**Results for crystals of space group R-3m: minimum direct gaps**

Using GPAW with local orbitals at the PBE level, we calculated the minimum direct gaps of 11 crystals of space group R-3m. The results are tabulated below. Structural relaxation was carried out separately, using PBEsol, before the properties were calculated. Note on the mean atomic mass: it follows from the composition and is not an output of the calculations.

\begin{tabular}{lrr}
\hline
crystal & minimum direct gap (eV) & mean atomic mass (u) \\
\hline
ScZn2Al3O8 & 3.61 & 27.5 \\
LiAgCl2 & 3.00 & 46.4 \\
NaYSe2 & 2.75 & 67.5 \\
ScAl3Cd2O8 & 2.51 & 34.2 \\
Sc2O3 & 2.31 & 27.6 \\
NaInSe2 & 1.33 & 73.9 \\
NaSbSe2 & 0.99 & 75.7 \\
In2O3 & 0.65 & 55.5 \\
Pb2TeS & 0.56 & 143.5 \\
Pb2TeSe & 0.54 & 155.2 \\
Ge2TeSe & 0.16 & 88.0 \\
\hline
\end{tabular}

The minimum direct gap and the mean atomic mass broadly move in opposite directions: crystals with a larger minimum direct gap mostly show a lower mean atomic mass. For LiAgCl2 and Sc2O3 the pattern is reversed: LiAgCl2 has the larger minimum direct gap (3.00 eV vs 2.31 eV) but the higher mean atomic mass (46.4 u vs 27.6 u).